### A table of films with (110) faces with their minimum direct gap and electron affinity

The table lists 10 films with (110) faces with their minimum direct gap and electron affinity, calculated with rSCAN in GPAW. The geometries come from an earlier relaxation with PBEsol.

```
crystal       crystal structure              film  minimum direct gap (eV)  electron affinity (eV)
ZnSnAs2(110)              I-42d             8.3 Å                      1.1                     4.5
GaCuSe2(110)              I-42d             5.9 Å                      1.1                     4.8
SiGe(110)           zinc blende  15.7 Å, H-capped                      1.1                     3.5
Ge(110)                 diamond  10.0 Å, H-capped                      1.3                     3.6
CdTe(110)           zinc blende            11.4 Å                      1.7                     3.8
AlP(110)            zinc blende            11.6 Å                      2.0                     4.5
GaP(110)            zinc blende            17.3 Å                      2.0                     4.3
Na2Te(110)         antifluorite            10.2 Å                      2.6                     2.4
LiH(110)              rock salt             7.0 Å                      3.4                     1.0
LiCl(110)             rock salt             9.0 Å                      5.7                     1.3
```

Comparing any two crystals, the one with the larger electron affinity usually has the smaller minimum direct gap. AlP(110) and SiGe(110) go against this tendency: AlP(110) has the larger electron affinity (4.5 eV against 3.5 eV), yet its minimum direct gap, 2.0 eV, is larger than that of SiGe(110), 1.1 eV.